## Formation energies of crystals of space group Pmn2_1

LDA calculations in VASP gave the formation energies listed here for 7 crystals of space group Pmn2_1. The mean atomic mass follows from the formula alone and was not calculated.

```
crystal,formation energy (eV/atom),mean atomic mass (u)
IrBiS,-0.3150,144.42
Pt2SiGe,-0.6162,122.72
IrSbS,-0.5648,115.35
IrAsS,-0.6737,99.73
Hf3MoN4,-1.6627,85.93
IrPS,-0.8620,85.08
Zr2Ni2SiGe,-0.9358,66.76
```

IrBiS has the highest formation energy in the table, -0.3150 eV/atom, and Hf3MoN4 the lowest formation energy, -1.6627 eV/atom. Crystals with a higher formation energy mostly have a higher mean atomic mass as well.

IrSbS and Pt2SiGe are an exception. With -0.5648 eV/atom against -0.6162 eV/atom, IrSbS has the higher formation energy, yet its mean atomic mass of 115.35 u is lower than the 122.72 u of Pt2SiGe. Crystals that contain sulfur (4 in the table) average -0.6039 eV/atom in formation energy, the rest -1.0716 eV/atom.